This table gives Fermi velocity, density and volume per atom for 13 crystals of three elements. The values are not measured. They were calculated with LDA, using GPAW. Only the mean atomic mass does not come from the calculations. It is computed from the formula.

| crystal | mean Fermi velocity (×10⁵ m/s) | density (g/cm³) | mean atomic mass (u) | volume per atom (Å³) |
|---|---|---|---|---|
| VRuGe (P-6m2) | 4.06 | 9.240 | 74.9 | 13.46 |
| TaTeS (R3m) | 3.96 | 8.700 | 113.5 | 21.67 |
| TiVGe2 (Pmm2) | 4.03 | 7.015 | 61.0 | 14.44 |
| NbCo2Rh (P4/mmm) | 3.23 | 10.675 | 78.4 | 12.20 |
| AlCuIr (half-Heusler) | 5.10 | 10.773 | 94.2 | 14.53 |
| Al2NiAg (Heusler) | 10.73 | 6.861 | 55.1 | 13.34 |
| Ga2PtRu (P4/mmm) | 7.58 | 13.277 | 108.9 | 13.62 |
| YZrHf2 (Pmm2) | 2.85 | 9.809 | 134.3 | 22.73 |
| InCuGe (half-Heusler) | 9.46 | 7.392 | 83.7 | 18.79 |
| ZrAlCu2 (Heusler) | 7.18 | 7.138 | 61.3 | 14.27 |
| AlNi2Cu (P4/mmm) | 4.75 | 7.996 | 52.0 | 10.79 |
| TaW2Mo (Pmmm) | 7.85 | 17.114 | 161.1 | 15.64 |
| CuBSe2 (P3m1) | 3.60 | 5.815 | 58.1 | 16.58 |

Among these crystals, the Fermi velocity ranges from 2.85 ×10⁵ m/s for YZrHf2 to 10.73 ×10⁵ m/s for Al2NiAg. There is no clear trend linking the volume per atom to the Fermi velocity in this set of crystals. VRuGe and Ga2PtRu have nearly the same volume per atom (13.46 Å³ and 13.62 Å³), but clearly different Fermi velocities (4.06 ×10⁵ m/s and 7.58 ×10⁵ m/s).